What follows is a table of outward shift of the neighbours, maximum shift of a host atom and defect formation energy for 12 point defects in crystals that contain selenium, computed with PBE+D3(BJ) in VASP 6.6.1.

```
crystal,crystal structure,defect,mean outward shift of neighbours (Å),max. shift of a host atom (Å),defect formation energy (eV)
NbMoSe2S2,P-6m2,"Nb vacancy, cell of 23 atoms",0.0,0.070,5.914
MoSeS,P-6m2,"Se-on-Mo antisite (next to 6 S), cell of 24 atoms",0.1,0.126,5.775
Mo2Se3S,P3m1,"S-on-Mo antisite (next to 3 S and 3 Se), −1% biaxial strain in the (0001) plane, cell of 24 atoms",0.1,0.126,5.633
Ti2SeS3,P3m1,"Ti vacancy (next to 6 S), cell of 23 atoms",-0.4,0.460,5.509
Mo2TeSe3,P3m1,"Mo vacancy (next to 3 Se and 3 Te), cell of 23 atoms",-0.1,0.134,3.797
ZrHf4TeSe9,P3m1,"Se vacancy (site 5 of 9), cell of 44 atoms",0.3,0.324,3.205
NbMoSe4,P-3m1,"Se vacancy (site 1 of 4), cell of 35 atoms",0.1,0.235,2.742
Pt3Se5S,P3m1,"Pt vacancy (site 2 of 3), cell of 35 atoms",0.0,0.197,2.658
PtSeS,P2_1/m,"S vacancy, cell of 23 atoms",0.0,0.082,1.938
Mo2TeSeS2,P3m1,"Te vacancy, cell of 23 atoms",-0.1,0.086,1.912
BiSb3Te3Se3,R3m,"Bi-on-Se antisite (next to 3 Bi and 3 Sb), cell of 30 atoms",0.1,0.141,1.698
SbSeI,Pnma,"I-on-Se antisite, cell of 36 atoms",0.2,0.217,0.747
```

The Nb vacancy in NbMoSe2S2 has the highest defect formation energy in the table, at 5.914 eV. The lowest defect formation energy belongs to the I-on-Se antisite in SbSeI, at 0.747 eV. The defect formation energy does not follow the maximum shift of a host atom in any obvious way in this set. If you separate out the 7 crystals that contain sulfur, their mean defect formation energy is 4.191 eV, compared with 2.438 eV for the rest. The defects are neutral, and their energies refer to atoms exchanged with the pure elements.